The table lists the minimum direct gap and effective electron mass of 7 crystals that contain calcium. The values were calculated with LDA in VASP. The geometries come from an earlier relaxation with PBE+D3(BJ). The mean atomic mass was not computed in the calculations. It is derived from the formula.

| crystal | structure | mean atomic mass (u) | minimum direct gap (eV) | electron mass (mₑ) |
|---|---|---|---|---|
| SrCa2SnF8 | P4mm | 36.54 | 3.71 | 1.3 |
| CaGeF4 | P4/nmm | 31.45 | 4.08 | 0.8 |
| Ca2CdSnF8 | P4mm | 38.60 | 3.08 | 0.8 |
| CaCdI4 | C2/m | 110.01 | 2.19 | 0.6 |
| CaCdCl4 | C2/m | 49.05 | 3.50 | 0.4 |
| Ca2CdSnCl8 | P4mm | 49.57 | 2.18 | 0.4 |
| CaCdBr4 | C2/m | 78.68 | 2.78 | 0.3 |

The table shows a tendency. The larger the minimum direct gap, the lower the mean atomic mass, in most cases. Compare CaCdI4 and Ca2CdSnCl8. The minimum direct gap is 2.19 eV for CaCdI4 and 2.18 eV for Ca2CdSnCl8. The mean atomic mass is 110.01 u for CaCdI4 and 49.57 u for Ca2CdSnCl8. So CaCdI4 has the larger minimum direct gap but the higher mean atomic mass.